### Table of minimum optical phonon frequency and formation energy for crystals that contain copper

Here I collect 13 crystals that contain copper and give their minimum optical phonon frequency and formation energy, each calculated with PBE+D3(BJ) using VASP.

| crystal | min. optical phonon at Γ (cm⁻¹) | formation energy (eV/atom) |
|---|---|---|
| Al2Cu (I4/mmm) | 168.5 | -0.0856 |
| CuSnO2 (P4mm) | 149.0 | -0.8190 |
| CuSe (P4/nmm) | 112.0 | -0.0343 |
| CuCl2 (C2/m) | 91.7 | -0.5481 |
| Cu2WSe2S2 (Cmm2) | 80.4 | -0.3344 |
| LiCuBr2 (P-4m2) | 75.9 | -0.9977 |
| GaCuS2 (P4/mmm) | 68.3 | -0.4145 |
| In2Cu (I4/mmm) | 52.2 | 0.1144 |
| Cu2ICl (P4mm) | 41.7 | -0.3108 |
| CuSe3 (P4/mmm) | 11.1 | 0.1275 |
| CuAgCl2 (P-4m2) | -49.2 | -0.2920 |
| KCuH2O2 (C2) | -84.5 | -0.9782 |
| AlCuO2 (P4/mmm) | -337.2 | -1.3317 |

The minimum optical phonon frequency and the formation energy do not appear to be related in any clear way here. I find the highest minimum optical phonon frequency for Al2Cu, 168.5 cm⁻¹, and the lowest for AlCuO2, -337.2 cm⁻¹. If I take the 3 crystals that contain oxygen, their minimum optical phonon frequencies average -90.9 cm⁻¹. For the rest of the table the average is 65.3 cm⁻¹. A negative entry in this table of phonon frequencies stands for an imaginary frequency, and such a frequency tells us that the structure, as given, is not stable.